**Calculated lattice parameter a, bulk modulus and density for crystals with the Heusler structure**

The lattice parameter a, bulk modulus and density of 9 crystals with the Heusler structure are tabulated below. I obtained them from calculations with PBE, carried out in VASP 6.6.1.

```
crystal   a (Å)  bulk modulus (GPa)  density (g/cm³)
Li2LuMg  7.0475                30.6             4.04
Li2AgBi  6.7233                39.7             7.23
NbAlFe2  5.9088               212.2             7.46
Li2ZnAl  6.2160                38.9             2.94
VAlFe2   5.7012               219.3             6.80
Li2AlTl  6.6334                33.2             5.58
TaAlFe2  5.9062               222.1            10.30
RbKAu2   8.2258                13.1             6.19
Ta2VOs   6.3361               248.5            15.75
```

Of all entries, Ta2VOs shows the highest bulk modulus (248.5 GPa), while RbKAu2 shows the lowest bulk modulus (13.1 GPa). The data show a positive link between bulk modulus and density, although some crystals may not follow it. One exception is Li2ZnAl: its bulk modulus is higher than that of RbKAu2 (38.9 GPa against 13.1 GPa), yet its density is lower (2.94 g/cm³ against 6.19 g/cm³).